# Log entry: change in volume per atom and distance to the site's neighbours of phosphorus-doped crystals

The table below lists change in volume per atom and distance to the site's neighbours for 14 phosphorus-doped crystals, all calculated with MACE-MPA-0 in MACE.

| crystal | crystal structure | defect | change in volume (%) | mean distance to neighbours (Å) |
|---|---|---|---|---|
| GeO2 | P4_2/mnm | P-doped, cell of 24 atoms | 9.232 | 2.185 |
| TiSi2GeO8 | Immm | P-doped, cell of 36 atoms | 4.831 | 2.175 |
| Y4HfN5 | I4/m | P-doped, cell of 30 atoms | 3.522 | 2.569 |
| Ti3WC4 | R-3m | P-doped, cell of 32 atoms | 2.685 | 2.337 |
| Zr4Al2CN | P-3m1 | P-doped, cell of 32 atoms | 2.082 | 2.456 |
| SiGe3 | P-3m1 | P-doped, cell of 32 atoms | −0.405 | 2.442 |
| Si4Ge3C | P-43m | P-doped, cell of 64 atoms | −0.534 | 2.354 |
| ZrHfAs2 | P-6m2 | P-doped, cell of 32 atoms | −0.561 | 2.725 |
| Si7Ge | P-42m | P-doped, +2.4% biaxial strain in the (001) plane, cell of 32 atoms | −0.595 | 2.380 |
| Cd2TeSe | P-4m2 | P-doped, cell of 32 atoms | −0.909 | 2.523 |
| Tl3AsSe3 | R3m | P-doped, cell of 28 atoms | −0.945 | 2.258 |
| Li2NbAsO6 | R3 | P-doped, cell of 40 atoms | −1.544 | 1.750 |
| Si4GeC3 | Amm2 | P-doped, cell of 32 atoms | −1.667 | 2.196 |
| CdHgTeS | P2 | P-doped, cell of 24 atoms | −3.278 | 2.579 |

Of all crystals in the table, P-doped GeO2 has the largest change in volume per atom (9.232 %) and P-doped CdHgTeS the smallest change in volume per atom (−3.278 %). Change in volume per atom and distance to the site's neighbours look unrelated in this set, at least as far as we can tell from the table. If we group the 3 crystals that contain oxygen on their own, their change in volume per atom averages 4.173 %. The others average −0.055 %.